### Table of volume per atom, minimum optical phonon frequency and maximum zone-centre phonon frequency without LO shift for crystals that contain selenium

The table listed the volume per atom, minimum optical phonon frequency and maximum zone-centre phonon frequency without LO shift of 9 crystals that contain selenium, calculated with PET-MAD-S 1.6 in UPET.

| crystal | structure | volume per atom (Å³) | min. optical phonon at Γ (cm⁻¹) | max. phonon at Γ, no LO shift (cm⁻¹) |
|---|---|---|---|---|
| Mg3Be2Se4S | I-4m2 | 21.7 | 51.84 | 528 |
| AlGaSe3 | C2/m | 22.5 | -50.17 | 331 |
| Cu2Se | Pn-3m | 23.2 | -41.04 | 325 |
| InCuSe2 | P3m1 | 24.5 | 33.11 | 235 |
| Ga4Se2SI | Cm | 27.2 | -47.32 | 358 |
| Pb4SeS3 | R-3m | 27.5 | 34.20 | 238 |
| HgPb2Se3 | P-3m1 | 27.5 | 38.43 | 144 |
| Cd5Hg5Se8S2 | Cm | 28.6 | 16.49 | 260 |
| MoTeSe6 | P4/mmm | 34.3 | -155.04 | 225 |

- The table showed a tendency for crystals of larger volume per atom to have a lower maximum zone-centre phonon frequency without LO shift.
- Compared with Cu2Se, Ga4Se2SI had a larger volume per atom, 27.2 Å³ against 23.2 Å³, but a higher maximum zone-centre phonon frequency without LO shift, 358 cm⁻¹ against 325 cm⁻¹, contrary to the tendency.
- The tendency did not hold for Cd5Hg5Se8S2 and InCuSe2 either. Of the two, Cd5Hg5Se8S2 had the larger volume per atom (28.6 Å³, against 24.5 Å³ for InCuSe2), and yet the maximum zone-centre phonon frequency without LO shift of Cd5Hg5Se8S2, 260 cm⁻¹, was higher than the 235 cm⁻¹ of InCuSe2.

Where the table gave a negative phonon frequency, that frequency was imaginary, and the structure was therefore not stable in this form.